Calculated density and volume per atom of crystals of two elements

The following table gives the density and volume per atom of 9 crystals of two elements, as calculated with PBE+D3(BJ) in the unnamed plane-wave code. The column for the mean atomic mass was determined by the formula of each compound, not by the calculations.

\begin{tabular}{lrrr}
\hline
crystal & density (g/cm³) & volume per atom (Å³) & mean atomic mass (u) \\
\hline
MoTe2 (Pmn2\_1) & 8.00 & 24.31 & 117.05 \\
Re2P3 (P-3m1) & 10.91 & 14.17 & 93.07 \\
ScRu3 (Cu3Au type) & 9.85 & 14.67 & 87.04 \\
HSe12 (C2) & 5.28 & 22.97 & 72.97 \\
FeCo (CsCl type) & 8.50 & 11.21 & 57.39 \\
MoS2 (P1) & 5.15 & 17.21 & 53.36 \\
MnS (rock salt) & 4.57 & 15.81 & 43.50 \\
FeSi (P2\_13) & 6.54 & 10.66 & 41.97 \\
TiO2 (Pbca) & 4.11 & 10.77 & 26.62 \\
\hline
\end{tabular}

Among these crystals, TiO2 had the lowest density (4.11 g/cm³) and Re2P3 the highest (10.91 g/cm³). A tendency was apparent for the mean atomic mass to be higher in crystals whose density was higher. This did not hold for ScRu3 and MoTe2. The density of ScRu3, 9.85 g/cm³, exceeded that of MoTe2, 8.00 g/cm³, but the mean atomic mass of ScRu3 was lower, at 87.04 u against 117.05 u. The heavier atoms of MoTe2 were outweighed by the space they occupied, 24.31 Å³ per atom against 14.67 Å³ for ScRu3, and this made MoTe2 the less dense crystal.